## Minimum direct gaps of crystals that contain selenium

Below are calculated values of minimum direct gaps for 11 crystals that contain selenium. The calculations used HSE06 in VASP. Structures were relaxed beforehand with PBEsol. The mean atomic mass is given for reference. It follows from the formula alone.

```
crystal,structure,mean atomic mass (u),minimum direct gap (eV)
Mg2SeS,R3m,39.91,3.7
Mg4Te2SeS,P3m1,57.93,2.6
LiAgSe3C,Cc,60.62,2.1
MgZnSe2,R-3m,61.91,1.6
Mg3HgSe2S2,P3m1,61.95,2.2
ZrSe2,P2_1/c,83.06,1.3
RbHfCu3Se4,P-43m,85.61,2.8
LiTlSe2,I-42d,92.32,1.7
Ge2SnTe2Se,P3m1,99.69,0.6
Cd2TeSe,R3m,107.85,1.1
BiSbTe2Se,C2,132.98,0.9
```

Of all entries, Mg2SeS shows the largest minimum direct gap (3.7 eV). The smallest minimum direct gap belongs to Ge2SnTe2Se (0.6 eV). The mean atomic mass tends to fall as the minimum direct gap rises. Some crystals do not follow this. RbHfCu3Se4 has a larger minimum direct gap than LiAgSe3C, at 2.8 eV against 2.1 eV. Yet its mean atomic mass is higher, at 85.61 u against 60.62 u. Averaged over the 3 crystals that contain sulfur, the minimum direct gap is 2.8 eV. Averaged over all others, it is 1.5 eV.

Some of these crystals exist only on paper. The calculations do not tell which of them can be made.